The table below lists the densities of states near the Fermi level of 12 crystals that contain palladium, calculated with PBEsol in VASP. All structures had first been relaxed with a separate method, PBE. The formula alone determines the mean atomic mass, so that column is not a result of the calculations.

```
crystal      structure  mean atomic mass (u)  DOS within 0.2 eV of the Fermi level (states/eV per atom)
NiPdGe          P4/nmm                    79                                                      0.177
Pd4Pt2Si2Ge       Amm2                   105                                                      0.216
Pd4Pt2SiGe2         Pm                   110                                                      0.218
PdPtSi2         Pmn2_1                    89                                                      0.243
NiPdIr2Si4          Pm                    83                                                      0.267
Pd2GeBi             Cm                   124                                                      0.353
Pd2B            I4/mcm                    75                                                      0.399
Pd4Ir2SiGe2         Pm                   109                                                      0.416
FeNiPdIr          Pmmm                   103                                                      0.992
Co3Ni2Pd2          R3m                    72                                                      1.349
NiPd              R-3m                    83                                                      1.680
Pd2Pt           I4/mmm                   136                                                      2.101
```

Pd2Pt has the highest density of states near the Fermi level, 2.101 states/eV per atom, and NiPdGe the lowest, 0.177 states/eV per atom. Sorting by density of states near the Fermi level does not sort the crystals by mean atomic mass in any clear way, so the two seem unrelated in this table. Mean density of states near the Fermi level: 0.272 states/eV per atom for the 5 crystals that contain silicon, 1.007 states/eV per atom for all others.